The table below holds the Debye temperature and bulk modulus for 11 crystals with the cubic perovskite structure. All values are computed with PBEsol in VASP.

```
crystal  elastic Debye temperature (K)  bulk modulus (GPa)
RbPbI3                             112                17.1
RbSnI3                             126                17.8
CsSnBr3                            147                22.6
RbGeI3                             158                21.3
CsSnCl3                            179                25.7
SrHfSe3                            251                69.4
KTaSe3                             273                73.0
KCoF3                              404                84.8
CsNbO3                             583               180.8
SrMnO3                             662               190.2
SrCrO3                             663               193.3
```

I find the highest bulk modulus for SrCrO3 (193.3 GPa) and the lowest bulk modulus for RbPbI3 (17.1 GPa). Most crystals with a higher Debye temperature also come out with a higher bulk modulus. Compare RbGeI3 with CsSnBr3. With 158 K against 147 K, RbGeI3 has a higher Debye temperature, yet its bulk modulus of 21.3 GPa is lower than the 22.6 GPa of CsSnBr3.